# Calculated electron affinity and mean nearest-neighbour distance of films that contain tungsten

For 11 films that contain tungsten, the electron affinity and mean nearest-neighbour distance were calculated in the unnamed plane-wave code at the r2SCAN level and are listed in the table.

\begin{tabular}{lrrrr}
\hline
crystal & crystal structure & film & electron affinity (eV) & mean nearest-neighbour distance (Å) \\
\hline
Rh2WO6(001) & P4\_2/mnm & 18.0 Å & 4.231 & 1.928 \\
MgWO4(010) & P2/c & 11.5 Å & 3.297 & 1.856 \\
WPbO4(001) & I4\_1/a & 14.9 Å & 3.840 & 1.914 \\
AlWO4(110) & C2/m & 14.5 Å & 4.506 & 1.870 \\
NiWO4(010) & P2/c & 11.2 Å & 6.122 & 1.841 \\
WMoSi2C4(11-20) & P3m1 & 4.6 Å & 4.602 & 1.871 \\
RuWO4(001) & P-42\_1m & 5.7 Å & 4.899 & 1.829 \\
WO3(100) & P4/ncc & 5.2 Å & 5.463 & 1.754 \\
WSnO4(110) & I4\_1md & 9.5 Å & 4.214 & 1.861 \\
In2WO6(001) & P4\_2/mnm & 19.3 Å & 3.083 & 1.964 \\
WMoN2(11-20) & P3m1 & 5.9 Å & 3.966 & 1.962 \\
\hline
\end{tabular}

Crystals with a larger mean nearest-neighbour distance mostly have a smaller electron affinity. Compare Rh2WO6(001) and MgWO4(010): the mean nearest-neighbour distance of Rh2WO6(001) is larger (1.928 Å against 1.856 Å), while its electron affinity of 4.231 eV is larger than the 3.297 eV of MgWO4(010). At the two ends of the electron affinity range are NiWO4(010), with 6.122 eV, and In2WO6(001), with 3.083 eV.